Density, density of states near the Fermi level, volume per atom and degree of spin polarisation near the Fermi level of crystals of space group I4/mmm

The following table gives the density, density of states near the Fermi level, volume per atom and degree of spin polarisation near the Fermi level of 9 crystals of space group I4/mmm. The values are results of PBE calculations carried out in Quantum ESPRESSO.

```
crystal    density (g/cm³)  DOS within 0.2 eV of the Fermi level (states/eV per atom)  volume per atom (Å³)  degree of spin polarisation (%)
MnAu2               14.722                                                      0.330                 16.88                             5.72
MnGaNi2              8.215                                                      0.476                 12.23                             2.04
TlCo2S2              7.064                                                      0.628                 18.16                            36.31
BaMnBiP              6.503                                                      0.654                 27.59                            10.98
SrCaCo2O4            5.108                                                      0.676                 12.58                            74.76
BaMn2As2             6.392                                                      0.721                 20.63                            17.65
CaMn2Pb2             7.346                                                      0.777                 25.51                            37.52
Fe3C2                6.940                                                      0.960                  9.17                            42.77
FeCo2Ni2             8.726                                                      1.101                 11.08                            70.42
```

Sorting the table by density of states near the Fermi level shows the degree of spin polarisation near the Fermi level increasing for the most part. An exception is CaMn2Pb2: its density of states near the Fermi level is higher than that of SrCaCo2O4 (0.777 states/eV per atom against 0.676 states/eV per atom), yet its degree of spin polarisation near the Fermi level is lower (37.52 % against 74.76 %). The highest degree of spin polarisation near the Fermi level belongs to SrCaCo2O4 (74.76 %) and the lowest to MnGaNi2 (2.04 %).